Calculated Young's modulus, Poisson's ratio and elastic constant C44 for crystals that contain carbon

The Young's modulus, Poisson's ratio and elastic constant C44 in this table come from r2SCAN calculations in the unnamed plane-wave code and cover 16 crystals that contain carbon.

| crystal | structure | Young's modulus (GPa) | Poisson's ratio | C44 (GPa) |
|---|---|---|---|---|
| Ti3SnC | Pm-3m | 66.2 | 0.43 | 31 |
| ZrSiC2 | P3m1 | 101.8 | 0.40 | 5 |
| K2PdC2 | P-3m1 | 42.5 | 0.31 | 6 |
| Ta2VMoC2 | P3m1 | 344.3 | 0.28 | 106 |
| Zr2BC | P-3m1 | 275.8 | 0.26 | 164 |
| Nb2WCN2 | P-6m2 | 494.2 | 0.25 | 208 |
| Ti2NbCN2 | P3m1 | 477.0 | 0.23 | 212 |
| Nb3AlC2 | P6_3/mmc | 355.0 | 0.22 | 160 |
| ZrV2C3 | I4/mmm | 439.6 | 0.22 | 169 |
| HfTa3C4 | P4/mmm | 541.1 | 0.21 | 195 |
| HfTaNb2C4 | P4/mmm | 521.8 | 0.21 | 188 |
| HfNbC2 | I4_1/amd | 505.7 | 0.20 | 189 |
| TiTaC2 | P4/mmm | 553.7 | 0.20 | 212 |
| Zr3HfAl2C2 | P3m1 | 245.8 | 0.19 | 100 |
| Si4SnC5 | I-4m2 | 395.4 | 0.18 | 206 |
| Mg2C | antifluorite | 204.3 | 0.15 | 61 |

Averaged over the 5 crystals that contain niobium, the elastic constant C44 is 191 GPa, against 114 GPa for the rest. Where the Young's modulus is higher, the elastic constant C44 is usually higher too.

One case against the trend: for HfTa3C4 the Young's modulus is 541.1 GPa and the elastic constant C44 is 195 GPa, for Ti2NbCN2 the Young's modulus is 477.0 GPa and the elastic constant C44 is 212 GPa. The higher Young's modulus here comes with the lower elastic constant C44. HfTaNb2C4 and Si4SnC5 likewise do not fit. Of the two, HfTaNb2C4 has the higher Young's modulus, 521.8 GPa as opposed to 395.4 GPa, yet I get an elastic constant C44 of 188 GPa for HfTaNb2C4, which is lower than the 206 GPa of Si4SnC5.